Comparing copper interstitials by maximum shift of a host atom and maximum gap near the Fermi level

The table below lists the maximum shift of a host atom and maximum gap near the Fermi level of 15 copper interstitials, all calculated with r2SCAN in the unnamed code.

```
crystal,crystal structure,defect,max. shift of a host atom (Å),max. gap near the Fermi level (eV)
InAgSe2,I-42d,"Cu interstitial, cell of 33 atoms",0.22,0.260
Si,diamond,"Cu interstitial, cell of 55 atoms",0.06,0.288
Ga2AsP,Pm,"Cu interstitial, cell of 25 atoms",0.05,0.669
Pb6Te2Se3S,P3m1,"Cu interstitial, cell of 49 atoms",0.48,0.701
BSb,zinc blende,"Cu interstitial, cell of 33 atoms",0.08,0.868
MgCdSn2O6,R3,"Cu interstitial, cell of 41 atoms",0.32,0.875
ZnCdTe2,Cm,"Cu interstitial, cell of 33 atoms",0.12,1.226
LuTlSe2,R-3m,"Cu interstitial, cell of 29 atoms",0.46,1.322
CaMo2PbO8,I-4,"Cu interstitial, cell of 25 atoms",0.20,1.338
Os3Sn15O14,Cm,"Cu interstitial, cell of 33 atoms",0.24,1.713
AlP,zinc blende,"Cu interstitial, cell of 55 atoms",0.05,1.838
TlCl,rock salt,"Cu interstitial, cell of 33 atoms",0.44,1.988
LaOF,R-3m,"Cu interstitial, cell of 25 atoms",0.08,2.067
Si2GeO6,C2,"Cu interstitial, cell of 55 atoms",0.15,2.497
MgO,wurtzite,"Cu interstitial, cell of 49 atoms",1.04,2.584
```

Next, look at maximum gap near the Fermi level against maximum shift of a host atom. Here the values do not follow any clear pattern.